We calculated the band gap and lattice parameter a for 7 crystals with the wurtzite structure, using PBEsol+D3(BJ) in Quantum ESPRESSO, and collected the results in the table that follows. Keep in mind that the mean atomic mass is fixed by the formula and isn't calculated.

```json
[
  {"crystal": "CdS", "band gap (eV)": 1.109, "mean atomic mass (u)": 72.2, "a (Å)": 4.090},
  {"crystal": "AgH", "band gap (eV)": 0.756, "mean atomic mass (u)": 54.4, "a (Å)": 3.098},
  {"crystal": "BAs", "band gap (eV)": 0.989, "mean atomic mass (u)": 42.9, "a (Å)": 3.338},
  {"crystal": "CuH", "band gap (eV)": 0.588, "mean atomic mass (u)": 32.3, "a (Å)": 2.782},
  {"crystal": "BP", "band gap (eV)": 0.727, "mean atomic mass (u)": 20.9, "a (Å)": 3.157},
  {"crystal": "AlN", "band gap (eV)": 4.219, "mean atomic mass (u)": 20.5, "a (Å)": 3.098},
  {"crystal": "BN", "band gap (eV)": 4.928, "mean atomic mass (u)": 12.4, "a (Å)": 2.533}
]
```

If you run down the column, CdS has the largest lattice parameter a at 4.090 Å, and BN has the smallest at 2.533 Å. Looking across the table, a higher mean atomic mass tends to come with a larger lattice parameter a. An exception is AgH: its mean atomic mass is higher than that of BP (54.4 u against 20.9 u), yet its lattice parameter a is smaller (3.098 Å against 3.157 Å). In BN 2.533 Å, BP 3.157 Å, BAs 3.338 Å, one element steps down its group while the rest stay put, and each step raises the lattice parameter a.